## Computed density of states near the Fermi level, density and volume per atom, crystals of space group I4/mmm

Calculations with r2SCAN+SOC in the unnamed code gave the density of states near the Fermi level, density and volume per atom of the 8 crystals of space group I4/mmm in this table. The mean atomic mass is not a calculated result. It follows from the formula.

```
crystal   DOS within 0.2 eV of the Fermi level (states/eV per atom)  density (g/cm³)  mean atomic mass (u)  volume per atom (Å³)
Pd3Pt                                                          1.75             14.3                128.59                  15.0
AlCu5Au2                                                       0.28             11.5                 92.33                  13.3
Cu3Sn                                                          0.22              9.2                 77.34                  14.0
Hf2TiCN2                                                       0.26             10.9                 74.15                  11.3
Cu3Ge                                                          0.24              8.8                 65.82                  12.4
Cu3Si                                                          0.22              7.8                 54.68                  11.6
ZrV3N4                                                         0.84              6.5                 37.51                   9.6
ZrTi3N4                                                        0.42              5.9                 36.36                  10.2
```

As a tendency, the mean atomic mass is higher where the volume per atom is larger. Cu3Sn breaks this tendency: its volume per atom is larger than that of AlCu5Au2 (14.0 Å³ against 13.3 Å³), yet its mean atomic mass is lower (77.34 u against 92.33 u).